Calculated distance to the site's neighbours and density of states near the Fermi level of point defects in crystals that contain molybdenum

We calculated the distance to the site's neighbours and density of states near the Fermi level of 16 point defects in crystals that contain molybdenum with r2SCAN+SOC in the unnamed code. The results are collected in the table below.

| crystal | crystal structure | defect | mean distance to neighbours (Å) | DOS within 0.4 eV of the Fermi level (states/eV per atom) |
|---|---|---|---|---|
| Ru3Mo | P6_3/mmc | 25% V | 2.684 | 1.00 |
| PtMo3 | Pm-3n | Pd-doped, cell of 32 atoms | 2.780 | 0.96 |
| GaMo2C | P6_3/mmc | Nb-doped, cell of 32 atoms | 2.156 | 0.55 |
| Mo3Sn | Pm-3n | Ga-doped, cell of 32 atoms | 2.781 | 0.54 |
| InMo6As | Pm-3 | Ga-doped, cell of 32 atoms | 2.753 | 0.50 |
| W4MoN5 | Amm2 | 12.5% Zr | 2.233 | 0.47 |
| VMoB4 | Pmmm | W-doped, cell of 24 atoms | 2.374 | 0.44 |
| Nb2AlMo2C3 | P6_3/mmc | 25% Cd | 3.081 | 0.42 |
| Mo5B6 | Cmmm | 10% V | 2.315 | 0.37 |
| BaMoO3 | cubic perovskite | Cs-doped, cell of 40 atoms | 2.911 | 0.37 |
| MoN | P6_3/mmc | 25% W | 2.122 | 0.36 |
| TaW2Mo2C5 | P3m1 | 25% Mn | 2.064 | 0.33 |
| TaMoN | P4/nmm | 12.5% As | 2.432 | 0.25 |
| Zr3WMo2N6 | R3 | 16.7% Hf | 2.261 | 0.25 |
| Al5Mo | R-3c | V-doped, cell of 48 atoms | 2.753 | 0.24 |
| MoSi2 | I4/mmm | Al-doped, cell of 27 atoms | 2.639 | 0.20 |

Among these crystals, the density of states near the Fermi level ranges from 0.20 states/eV per atom for Al-doped MoSi2 to 1.00 states/eV per atom for Ru3Mo with 25% V. In this table, the density of states near the Fermi level and the distance to the site's neighbours show no clear relation.